### Calculated elastic constant C11 and elastic constant C33 for crystals that contain potassium

The table below lists the elastic constant C11 and elastic constant C33 of 13 crystals that contain potassium, all calculated with SevenNet-0+D3(BJ) in SevenNet 0.13.0.

| crystal | structure | C11 (GPa) | C33 (GPa) |
|---|---|---|---|
| KLaSn2O6 | P4/mmm | 253 | 275.24 |
| K3NaTe2O8 | P-3m1 | 52 | 85.22 |
| KLiTa2O6 | R3 | 173 | 221.54 |
| K3NaS2O8 | P-3m1 | 69 | 77.35 |
| KNa4LiSb2 | R-3m | 37 | 28.22 |
| K2CaH2Br2 | P4/mmm | 41 | 23.63 |
| KNa4AuSb2 | R-3m | 42 | 26.33 |
| K2CaH2I2 | P4/mmm | 33 | 25.92 |
| K3NaSe2O8 | P-3m1 | 60 | 79.19 |
| KLiNb2O6 | R3 | 135 | 183.83 |
| K2BaMgP2O8 | P-3m1 | 157 | 147.52 |
| KLiTaNbS6 | R3 | 55 | 57.51 |
| KTaO2 | P6_3/mmc | 297 | 175.34 |

As a rule of thumb for this table, a higher elastic constant C11 goes along with a higher elastic constant C33, though not in every case. K3NaS2O8 and K3NaTe2O8 break the pattern: K3NaS2O8 has the higher elastic constant C11 of the two (69 GPa versus 52 GPa), and still its elastic constant C33 (77.35 GPa) is lower than that of K3NaTe2O8 (85.22 GPa). A further exception is found in KTaO2 and KLiTa2O6, where KTaO2 has the higher elastic constant C11 of the two (297 GPa versus 173 GPa) while its elastic constant C33 (175.34 GPa) is lower than that of KLiTa2O6 (221.54 GPa). The series K3NaS2O8 77.35 GPa, K3NaSe2O8 79.19 GPa, K3NaTe2O8 85.22 GPa replaces one element by the next heavier one in its group, and the elastic constant C33 increases each time.